Mean nearest-neighbour distance, elastic constant C13 and elastic constant C33 for crystals of space group P3m1

The table lists mean nearest-neighbour distance, elastic constant C13 and elastic constant C33 for 13 crystals of space group P3m1, calculated with PET-OMat-S in UPET 0.3.1.

| crystal | mean nearest-neighbour distance (Å) | C13 (GPa) | C33 (GPa) |
|---|---|---|---|
| SiSn2Pb5 | 2.877 | 24.8 | 45.9 |
| Si2SnPbC2 | 2.136 | 6.3 | 62.9 |
| Mg2HgSeS2 | 2.518 | 33.3 | 81.2 |
| MgCd2AsP | 2.726 | 33.7 | 83.8 |
| Be2HgTe2S | 2.363 | 38.8 | 122.7 |
| Zn2BeSe2S | 2.326 | 36.2 | 135.4 |
| MgCoO2 | 1.996 | 93.4 | 146.8 |
| EuGeN2 | 2.017 | 82.5 | 151.2 |
| Cr3Al2WC2 | 2.162 | 116.8 | 312.7 |
| Si4GeSnC4 | 1.971 | 91.4 | 315.1 |
| HfWB | 2.243 | 116.4 | 327.7 |
| GaBPN | 1.788 | 35.3 | 426.1 |
| RuWN2 | 2.004 | 216.4 | 564.9 |

The table shows a tendency toward a smaller mean nearest-neighbour distance in crystals with a higher elastic constant C33. Compare HfWB and MgCoO2: elastic constant C33 327.7 GPa against 146.8 GPa, mean nearest-neighbour distance 2.243 Å against 1.996 Å. Here the higher elastic constant C33 comes with a mean nearest-neighbour distance that is larger. Be2HgTe2S and Si2SnPbC2 form another exception: Be2HgTe2S has the higher elastic constant C33 (122.7 GPa against 62.9 GPa), yet its mean nearest-neighbour distance is larger (2.363 Å against 2.136 Å).